Maximum atomic spin moments of crystals of four elements

Here we give the maximum atomic spin moments for 13 crystals of four elements. These are calculated values, obtained with LDA in SIESTA. The atomic positions and cell shapes had already been relaxed with PBEsol, not with the method used for these calculations. The mean atomic mass depends only on the formula, so it is not a result of the calculations.

```
crystal      structure  max. spin moment of an atom (μB)  mean atomic mass (u)
LiVFeO4           Cmcm                             3.485                    25
LiNbMnO4        P4_322                             4.303                    31
Na2HfVO4        P4/mmm                             1.738                    42
Mn4FeCuS8        F-43m                             2.192                    43
Na4Cr4As3P        Pmm2                             2.303                    46
Na4Mn4As3P        Pmm2                             1.749                    47
Sr2NiWO6        P4/mbm                             0.551                    51
Sr2NiWO6        P4/mcc                             0.886                    51
CsVCuN2          P-4m2                             0.240                    55
MnFe3CoNi3        Pmm2                             2.724                    57
MnGaSe2Br         P2/m                             4.205                    73
MgMn3Cd2Te6     P4/mmm                             4.461                    98
CoNiPtRu3         P4mm                             0.760                   103
```

MgMn3Cd2Te6 has the largest maximum atomic spin moment in the set, at 4.461 μB, while the smallest maximum atomic spin moment belongs to CsVCuN2, at 0.240 μB. The maximum atomic spin moment and the mean atomic mass appear to vary independently here. Mean maximum atomic spin moment: 3.272 μB for the 6 crystals that contain manganese, 1.423 μB for all others.